### Volume per atom and maximum zone-centre phonon frequency without LO shift for a set of crystals of three elements

Below are volume per atom and maximum zone-centre phonon frequency without LO shift of 17 crystals of three elements, calculated with r2SCAN+D3(BJ) using VASP. The mean atomic mass follows directly from each formula and is not a result of the calculations.

| crystal | structure | volume per atom (Å³) | max. phonon at Γ, no LO shift (cm⁻¹) | mean atomic mass (u) |
|---|---|---|---|---|
| H2C3S2 | P2_1/c | 13.42 | 3216.5 | 15 |
| B2PN | P-6m2 | 13.19 | 1367.5 | 17 |
| InBN2 | P-4m2 | 9.94 | 899.6 | 38 |
| Al2SeS | P-6m2 | 23.21 | 488.4 | 41 |
| GePBr | P6_3mc | 23.21 | 360.7 | 61 |
| GeSeS | P3m1 | 21.24 | 368.4 | 61 |
| CdSnO2 | P4mm | 16.69 | 501.5 | 66 |
| Sn4TeS7 | P3m1 | 24.07 | 329.9 | 69 |
| In2SeS | R3m | 27.90 | 269.9 | 85 |
| BiSbS3 | R3m | 25.13 | 281.7 | 85 |
| TiPbBr6 | P312 | 33.18 | 242.6 | 92 |
| GePbBr6 | P312 | 34.81 | 217.7 | 95 |
| CdHg3O4 | Pm | 15.34 | 572.6 | 97 |
| SnPbBr6 | P312 | 35.95 | 203.3 | 101 |
| HfSnSe4 | P-3m1 | 25.73 | 263.5 | 102 |
| Ga3InTe4 | P3m1 | 31.68 | 284.5 | 104 |
| In2TeSe | R3m | 32.63 | 213.7 | 109 |

The highest maximum zone-centre phonon frequency without LO shift in the table belongs to H2C3S2, at 3216.5 cm⁻¹, and the lowest to SnPbBr6, at 203.3 cm⁻¹. Crystals with a larger volume per atom mostly have a lower maximum zone-centre phonon frequency without LO shift. The trend does not hold for H2C3S2 and InBN2. Although the volume per atom of H2C3S2 is larger (13.42 Å³ versus 9.94 Å³), its maximum zone-centre phonon frequency without LO shift is higher (3216.5 cm⁻¹ versus 899.6 cm⁻¹). Similar volumes per atom (13.42 Å³ for H2C3S2, 13.19 Å³ for B2PN) do not bring similar maximum zone-centre phonon frequencies without LO shift here: 3216.5 cm⁻¹ against 1367.5 cm⁻¹.